The mean nearest-neighbour distance and band gap of 8 crystals that contain indium fill the table below. None of these numbers is measured. VASP computes them all with AM05.

| crystal | structure | mean nearest-neighbour distance (Å) | band gap (eV) |
|---|---|---|---|
| InPS4 | I-4 | 2.123 | 2.460 |
| InPt5As | P4/mmm | 2.597 | 0.000 |
| In2CdS4 | spinel | 2.560 | 1.206 |
| AlInO3 | R3c | 1.936 | 2.467 |
| ScIn3 | Cu3Au type | 3.152 | 0.000 |
| InAgSeS | R3m | 2.710 | 0.000 |
| InAgSe2 | P-4m2 | 2.614 | 0.000 |
| LiInSeS | I2_12_12_1 | 2.485 | 1.957 |

The table shows an opposing tendency: a larger band gap usually goes with a smaller mean nearest-neighbour distance.